For 13 crystals of two elements, the Debye temperature, density, Young's modulus and mean nearest-neighbour distance were calculated with optB88-vdW in CP2K, and the table gathers the results.

```
crystal	structure	elastic Debye temperature (K)	density (g/cm³)	Young's modulus (GPa)	mean nearest-neighbour distance (Å)
CdSe	rock salt	242.76	6.630	76.2	2.88
CaS	rock salt	470.59	2.587	104.3	2.85
AlSb	zinc blende	288.68	4.072	75.2	2.70
LuS	rock salt	287.80	8.927	125.8	2.68
TaSe2	Pa-3	250.67	8.513	100.9	2.63
TaP	rock salt	361.85	10.789	214.0	2.54
LaH2	fluorite	348.27	5.189	89.5	2.45
GaP	zinc blende	423.92	3.970	123.1	2.39
HfC	rock salt	545.86	12.648	448.4	2.32
YH2	fluorite	521.13	4.372	138.4	2.24
TaN	rock salt	417.03	15.175	307.6	2.20
BP	zinc blende	1069.44	2.935	366.0	1.97
BP	wurtzite	1069.17	2.933	365.8	1.97
```

- AlSb has the lowest Young's modulus in the set, 75.2 GPa, while that of HfC is the highest, at 448.4 GPa.
- Crystals with a higher Young's modulus tend to have a smaller mean nearest-neighbour distance.
- One pair that goes against it is LuS and LaH2. Although LuS has the higher Young's modulus, 125.8 GPa compared with 89.5 GPa, its mean nearest-neighbour distance of 2.68 Å is larger than the 2.45 Å of LaH2.